Results for crystals of space group C2/m that contain nitrogen: formation energy, minimum optical phonon frequency and density

This section reports calculated values of the formation energy, minimum optical phonon frequency and density for 7 crystals of space group C2/m that contain nitrogen. All calculations were carried out in the unnamed plane-wave code at the PBEsol level.

```
crystal,formation energy (eV/atom),min. optical phonon at Γ (cm⁻¹),density (g/cm³)
Sc6AlN7,-1.92,180,4.3
Sc6InN7,-1.73,123,5.0
Sc6GaN7,-1.77,106,4.8
TaCd2N3,-0.18,-100,10.0
Ga3InN4,-0.03,60,7.6
Ti4MoN5,-1.63,118,6.3
Sc6BN7,-1.49,-607,4.3
```

The crystals Sc6AlN7 and Sc6BN7 mark the two ends of the range in minimum optical phonon frequency, with 180 cm⁻¹ and -607 cm⁻¹, respectively. Ordering the crystals by minimum optical phonon frequency shows that the formation energy mostly runs the other way. Those with a higher minimum optical phonon frequency usually have a lower formation energy.

The trend does not hold for all pairs. The minimum optical phonon frequency of Ga3InN4 is higher than that of Sc6BN7 (60 cm⁻¹ against -607 cm⁻¹), but its formation energy is higher (-0.03 eV/atom against -1.49 eV/atom). The sequence Sc6BN7 -607 cm⁻¹, Sc6AlN7 180 cm⁻¹, Sc6GaN7 106 cm⁻¹, Sc6InN7 123 cm⁻¹ follows one element down its group while the other elements stay the same. Over this sequence the minimum optical phonon frequency changes direction rather than rising or falling throughout. In the phonon table above, a negative frequency denotes an imaginary mode, which indicates that the structure is not stable in this form.